**Calculated minimum direct gap, density and volume per atom for crystals of four elements**

Each of the 12 crystals of four elements in this table has its minimum direct gap, density and volume per atom given, calculated with PBE in VASP. PBE tends to give slightly larger volumes than measured. The densities are then slightly too low.

```
crystal	minimum direct gap (eV)	density (g/cm³)	volume per atom (Å³)
MgHgC2O6 (R-3)	2.8	5.144	11.135
ZrSnPb2O6 (I4mm)	2.7	8.211	14.567
SrCaTi2O6 (I-42m)	2.2	4.475	11.852
MgCu2SiS4 (Pmn2_1)	1.7	3.350	19.066
Sc3InBN5 (R3m)	1.6	5.162	10.633
BaSc2SnO6 (R32)	1.3	5.266	13.936
Ba2NbBiO6 (Amm2)	1.0	6.352	17.581
MgTiCu2Te4 (I-4)	0.9	5.020	29.342
Mg2Cd2HgS5 (P3m1)	0.7	4.205	25.049
ZnCd2Se2S (Imm2)	0.7	5.057	26.282
Pb6Te3Se2S (C2)	0.6	7.754	32.409
Al2Ga2SbAs3 (Cm)	0.5	4.457	25.143
```

Crystals with a larger minimum direct gap mostly have a smaller volume per atom. ZrSnPb2O6 and Sc3InBN5 go against this. ZrSnPb2O6 has the larger minimum direct gap, 2.7 eV to 1.6 eV, while its volume per atom of 14.567 Å³ is larger than the 10.633 Å³ of Sc3InBN5. The minimum direct gap ranges from 0.5 eV for Al2Ga2SbAs3 up to 2.8 eV for MgHgC2O6.